Calculated Fermi velocity and net spin moment per atom of crystals of space group P-3m1

Listed below are the calculated Fermi velocity and net spin moment per atom of 9 crystals of space group P-3m1. All values come from r2SCAN calculations carried out in VASP. The geometries used here come from a relaxation carried out beforehand with PBEsol.

```json
[
  {"crystal": "CrFeSb2", "mean Fermi velocity (×10⁵ m/s)": 3.6, "net moment per atom (μB)": 1.14},
  {"crystal": "CrFeBi2", "mean Fermi velocity (×10⁵ m/s)": 4.2, "net moment per atom (μB)": 1.54},
  {"crystal": "NiPd", "mean Fermi velocity (×10⁵ m/s)": 2.5, "net moment per atom (μB)": 0.54},
  {"crystal": "NbMnAs2", "mean Fermi velocity (×10⁵ m/s)": 3.3, "net moment per atom (μB)": 0.74},
  {"crystal": "CoNi2", "mean Fermi velocity (×10⁵ m/s)": 3.6, "net moment per atom (μB)": 1.06},
  {"crystal": "NiPt", "mean Fermi velocity (×10⁵ m/s)": 3.5, "net moment per atom (μB)": 0.59},
  {"crystal": "MnZnTe2", "mean Fermi velocity (×10⁵ m/s)": 4.6, "net moment per atom (μB)": 1.24},
  {"crystal": "ZrVN2", "mean Fermi velocity (×10⁵ m/s)": 4.0, "net moment per atom (μB)": 0.36},
  {"crystal": "Co2Cu", "mean Fermi velocity (×10⁵ m/s)": 5.0, "net moment per atom (μB)": 1.16}
]
```

Of all crystals listed, CrFeBi2 has the largest net spin moment per atom (1.54 μB), while ZrVN2 has the smallest (0.36 μB). In most cases, the crystals with a larger net spin moment per atom are also those with a higher Fermi velocity. One exception concerns NbMnAs2 and ZrVN2. The net spin moment per atom is larger for NbMnAs2 (0.74 μB) than for ZrVN2 (0.36 μB), while the Fermi velocity of NbMnAs2, at 3.3 ×10⁵ m/s, is lower than that of ZrVN2, at 4.0 ×10⁵ m/s. The tendency is also not followed by CrFeBi2 relative to Co2Cu. At 1.54 μB, the net spin moment per atom of CrFeBi2 is larger than that of Co2Cu (1.16 μB), whereas the Fermi velocity of CrFeBi2, at 4.2 ×10⁵ m/s, is lower than that of Co2Cu, at 5.0 ×10⁵ m/s. For CrFeSb2 and Co2Cu, the net spin moment per atom is nearly equal (1.14 μB and 1.16 μB), while the Fermi velocity differs markedly (3.6 ×10⁵ m/s and 5.0 ×10⁵ m/s).